Calculated values (LDA, VASP 6.6.1) of the effective hole mass and formation energy are listed for 9 crystals that contain zinc.

```
crystal       structure  hole mass (mₑ)  formation energy (eV/atom)
Zn5Se2S3            R3m            0.34                       -0.79
MgZnGe2As4          I-4            0.07                       -0.17
Zn6Te3Se2S         P31m            0.21                       -0.52
ZnSiN2              R3m            0.65                       -0.82
Mg3Zn5Te6Se2        R3m            0.29                       -0.61
ZnBeGe2As2P2         C2            0.18                       -0.18
SrCaZnWO6            Pc            0.86                       -2.85
Zn4CdSnO6            R3            0.65                       -1.55
Zn2HgSeS2            Cm            0.19                       -0.61
```

Crystals with a larger effective hole mass mostly have a lower formation energy. Counterexample: Zn6Te3Se2S and Zn2HgSeS2. Effective hole mass: 0.21 mₑ and 0.19 mₑ. Formation energy: -0.52 eV/atom and -0.61 eV/atom. So Zn6Te3Se2S has the larger effective hole mass and yet the higher formation energy. Range of the effective hole mass: from 0.07 mₑ for MgZnGe2As4 to 0.86 mₑ for SrCaZnWO6.

Whether each of these crystals can actually be made is not established by the calculations, and some are known only on paper.